Exercise: ionisation energy, electron affinity and mean nearest-neighbour distance of films that contain aluminium

The table lists 8 films that contain aluminium together with their ionisation energy, electron affinity and mean nearest-neighbour distance. All values were calculated with PBEsol in the unnamed code.

```
crystal             crystal structure    film  ionisation energy (eV)  electron affinity (eV)  mean nearest-neighbour distance (Å)
Sc4AlN5(100)                     I4/m   3.5 Å                   3.886                    2.43                                 2.04
Sc2AlInN4(11-20)                 R-3m   6.3 Å                   4.200                    3.49                                 2.03
AlGa2N3(100)                     Imm2   9.5 Å                   5.819                    3.87                                 1.87
ZnAlNO(100)                    Pca2_1  11.0 Å                   5.628                    3.89                                 1.83
GaAlAs2(11-20)                   P3m1  12.0 Å                   5.222                    4.11                                 2.43
AlGa3As2P2(010)                    Cm   9.8 Å                   5.223                    4.46                                 2.36
Al3BiAs2(100)                   I-4m2  10.4 Å                   4.572                    4.50                                 2.50
Al2In3As2P3(11-20)                R3m   6.1 Å                   5.340                    4.79                                 2.44
```

Look at the column for the mean nearest-neighbour distance. Its largest entry, 2.50 Å, is that of Al3BiAs2(100). Its smallest entry, 1.83 Å, is that of ZnAlNO(100). The mean nearest-neighbour distance and the electron affinity go roughly hand in hand here. A larger mean nearest-neighbour distance generally comes with a larger electron affinity. An example against the trend is Sc4AlN5(100) compared with ZnAlNO(100). With 2.04 Å against 1.83 Å, Sc4AlN5(100) has the larger mean nearest-neighbour distance. Its electron affinity, however, is smaller: 2.43 eV against 3.89 eV.